### Comparing films that contain nickel by density of states near the Fermi level and net spin moment per atom

The table brings together 10 films that contain nickel and their density of states near the Fermi level and net spin moment per atom, every figure the result of a calculation with LDA, run in FLEUR MaX-R8.1. Each structure had first been relaxed with PBEsol, a separate method from that used for the calculations themselves.

\begin{tabular}{lrrrr}
\hline
crystal & crystal structure & film & DOS within 0.2 eV of the Fermi level (states/eV per atom) & net moment per atom (μB) \\
\hline
Co5Ni(001) & P2/m & 18.0 Å & 1.17 & 1.4 \\
Ni2CuPt(110) & – & 8 Å, Cu at the surface & 1.59 & 0.4 \\
NiPt2(0001) & CdI2 type & 19.4 Å & 1.68 & 0.4 \\
Ni4AuPt(110) & – & 8 Å, Au at the surface & 1.69 & 0.5 \\
CoNi(110) & P4/mmm & 10.3 Å & 1.31 & 1.2 \\
CoNi3(0001) & P6\_3/mmc & 4.0 Å & 1.57 & 0.9 \\
FeNi(110) & P4/mmm & 7.0 Å & 1.13 & 1.6 \\
NiPt(110) & P4/mmm & 9.5 Å & 1.87 & 0.4 \\
CoNiPt(0001) & – & 12 Å, Pt at the surface & 1.16 & 0.9 \\
Fe3Ni(111) & Cu3Au type & 6.0 Å & 1.50 & 2.0 \\
\hline
\end{tabular}

Of all the crystals here, NiPt(110) has the highest density of states near the Fermi level, at 1.87 states/eV per atom, and FeNi(110) the lowest density of states near the Fermi level, at 1.13 states/eV per atom. On the whole, crystals with a higher density of states near the Fermi level have a smaller net spin moment per atom, though the rule is not strict. The trend is not without exceptions. The density of states near the Fermi level of Fe3Ni(111) is higher than that of CoNiPt(0001), 1.50 states/eV per atom compared with 1.16 states/eV per atom, but the net spin moment per atom of Fe3Ni(111) is larger: 2.0 μB against 0.9 μB. The same thing happens with Ni4AuPt(110) and Ni2CuPt(110), whose densities of states near the Fermi level are 1.69 states/eV per atom and 1.59 states/eV per atom respectively. Despite the higher density of states near the Fermi level, Ni4AuPt(110) ends up with a net spin moment per atom of 0.5 μB, which is larger than the 0.4 μB of Ni2CuPt(110). Those 4 crystals that contain cobalt come out at 1.30 states/eV per atom for the mean density of states near the Fermi level, and the remaining crystals at 1.58 states/eV per atom.